# Calculated band gap and formation energy for crystals of space group Cmcm

Calculations with r2SCAN+rVV10 in VASP 6.6.1 give the band gap and formation energy of the 14 crystals of space group Cmcm shown in the table. The mean atomic mass column is derived from the formula of each crystal, not calculated.

\begin{tabular}{lrrr}
\hline
crystal & mean atomic mass (u) & band gap (eV) & formation energy (eV/atom) \\
\hline
AlB2N3 & 15 & 3.8 & -1.144 \\
GaB2N3 & 22 & 2.9 & -0.842 \\
Sn3SO6 & 48 & 2.7 & -1.486 \\
Pb3TeO6 & 85 & 1.4 & -1.166 \\
InCl & 75 & 1.1 & -0.992 \\
InB2N3 & 30 & 1.1 & -0.510 \\
ZnS & 49 & 0.6 & -0.636 \\
SnS & 75 & 0.3 & -0.541 \\
CdSe & 96 & 0.3 & -0.534 \\
Ge2Te & 91 & 0.0 & 0.004 \\
GeTe & 100 & 0.0 & -0.010 \\
Sn2Te & 122 & 0.0 & -0.053 \\
V3Ru & 63 & 0.0 & -0.338 \\
Ti3Ru & 61 & 0.0 & -0.391 \\
\hline
\end{tabular}

Crystals with a higher formation energy tend to have a smaller band gap. An exception: AlB2N3 has a higher formation energy than Sn3SO6 (-1.144 eV/atom and -1.486 eV/atom), but the band gap of AlB2N3, 3.8 eV, is larger than that of Sn3SO6, 2.7 eV. Reading down the formation energy column, the highest value is that of Ge2Te, 0.004 eV/atom, and the lowest value is that of Sn3SO6, -1.486 eV/atom.